**Data brief: substitution energy, distance to the site's neighbours and change in volume per atom of zirconium-doped crystals that contain nitrogen**

Below are substitution energy, distance to the site's neighbours and change in volume per atom of 15 zirconium-doped crystals that contain nitrogen. None of the values is measured. They were computed in VASP 6.6.1 with PBEsol.

```
crystal    crystal structure                      defect  substitution energy (eV)  mean distance to neighbours (Å)  change in volume (%)
InN                 wurtzite  Zr-doped, cell of 36 atoms                     -3.30                             2.08                 0.358
AlN                rock salt  Zr-doped, cell of 54 atoms                      2.61                             2.16                 2.276
LaTiNO2           I2_12_12_1  Zr-doped, cell of 30 atoms                      1.58                             2.16                -1.321
AlGa2N3                 Immm  Zr-doped, cell of 30 atoms                     -1.74                             2.17                 4.160
NaNO2                   Imm2  Zr-doped, cell of 32 atoms                     -1.30                             2.20                -4.766
Nb2Cr2CN                P4mm  Zr-doped, cell of 24 atoms                     -0.16                             2.21                 1.227
HfTiN2                P4/mmm  Zr-doped, cell of 32 atoms                      0.20                             2.21                 0.321
YSc2AlN4                P2/m  Zr-doped, cell of 32 atoms                     -1.13                             2.21                -1.671
Hf2TiN3               I4/mmm  Zr-doped, cell of 30 atoms                      0.13                             2.24                 0.315
YSc2InN4               I-4m2  Zr-doped, cell of 32 atoms                     -0.43                             2.25                -1.394
HfTa2NbN4              P-6m2  Zr-doped, cell of 32 atoms                      0.02                             2.26                 0.226
TaNbCN                   R3m  Zr-doped, cell of 28 atoms                     -1.18                             2.26                 0.784
HfNbCN                   R3m  Zr-doped, cell of 28 atoms                     -0.98                             2.26                 1.020
TaN                  WC type  Zr-doped, cell of 36 atoms                     -0.13                             2.27                 0.675
YScIn2N4                 R3m  Zr-doped, cell of 32 atoms                     -0.07                             2.27                -1.172
```

Mean distance to the site's neighbours: 2.26 Å for the 3 crystals that contain tantalum, 2.20 Å for all others. Knowing the substitution energy of a crystal here says little about its distance to the site's neighbours. The defects carry no charge. The energies assume atoms are exchanged with the pure elements.